Band gap, electron affinity and ionisation energy for films with (11-20) faces

The table below covers 16 films with (11-20) faces. For each one it gives the band gap, electron affinity and ionisation energy as I computed them with LDA in CP2K 2026.2. For the structures I used PBEsol relaxations done in advance, with a different method from the one used here.

<table>
<tr><th>crystal</th><th>crystal structure</th><th>film</th><th>band gap (eV)</th><th>electron affinity (eV)</th><th>ionisation energy (eV)</th></tr>
<tr><td>Si2Ge5C(11-20)</td><td>P3m1</td><td>9.4 Å</td><td>0.3</td><td>4.46</td><td>4.78</td></tr>
<tr><td>PbS(11-20)</td><td>NiAs type</td><td>12.2 Å</td><td>0.5</td><td>4.07</td><td>4.53</td></tr>
<tr><td>VGaC2(11-20)</td><td>P6_3mc</td><td>6.6 Å</td><td>0.5</td><td>4.38</td><td>4.83</td></tr>
<tr><td>GaInSbP(11-20)</td><td>P3m1</td><td>6.3 Å</td><td>0.6</td><td>4.64</td><td>5.24</td></tr>
<tr><td>SiGe3(11-20)</td><td>P3m1</td><td>11.9 Å, H-capped</td><td>0.9</td><td>3.23</td><td>4.15</td></tr>
<tr><td>MgCd2AsP(11-20)</td><td>P3m1</td><td>4.2 Å</td><td>0.9</td><td>4.18</td><td>5.09</td></tr>
<tr><td>GaInSb2(11-20)</td><td>R3m</td><td>4.5 Å</td><td>1.0</td><td>3.99</td><td>4.98</td></tr>
<tr><td>InBP2(11-20)</td><td>R3m</td><td>3.6 Å</td><td>1.1</td><td>4.42</td><td>5.56</td></tr>
<tr><td>Zn3Hg2S5(11-20)</td><td>–</td><td>8 Å, S at the surface</td><td>1.5</td><td>4.48</td><td>5.95</td></tr>
<tr><td>SiGe(11-20)</td><td>R-3m</td><td>5.9 Å, H-capped</td><td>1.5</td><td>3.03</td><td>4.55</td></tr>
<tr><td>SiGeSn2(11-20)</td><td>R3m</td><td>4.3 Å, H-capped</td><td>1.8</td><td>3.10</td><td>4.91</td></tr>
<tr><td>Zn3Cd2SeS4(11-20)</td><td>R3m</td><td>7.9 Å</td><td>1.8</td><td>4.21</td><td>6.02</td></tr>
<tr><td>Al3AsP2(11-20)</td><td>P3m1</td><td>3.9 Å</td><td>2.1</td><td>3.94</td><td>6.05</td></tr>
<tr><td>AgHF2(11-20)</td><td>R-3m</td><td>3.7 Å</td><td>2.3</td><td>4.48</td><td>6.73</td></tr>
<tr><td>ZnS(11-20)</td><td>P6_3mc</td><td>5.7 Å</td><td>2.6</td><td>3.58</td><td>6.22</td></tr>
<tr><td>Y2ScAlO6(11-20)</td><td>R-3</td><td>8.2 Å</td><td>3.6</td><td>2.84</td><td>6.42</td></tr>
</table>

I get the highest ionisation energy for AgHF2(11-20), 6.73 eV, and the lowest ionisation energy for SiGe3(11-20), 4.15 eV. The ionisation energy and the band gap follow each other fairly well: a higher ionisation energy mostly means a larger band gap, with some exceptions. One case that doesn't fit is GaInSbP(11-20) compared with SiGe(11-20). The ionisation energy of GaInSbP(11-20) is 5.24 eV and that of SiGe(11-20) is 4.55 eV, but the band gap of GaInSbP(11-20) (0.6 eV) is smaller than the 1.5 eV of SiGe(11-20). Averaged over the 4 crystals that contain germanium, the ionisation energy is 4.60 eV. For the rest it is 5.63 eV.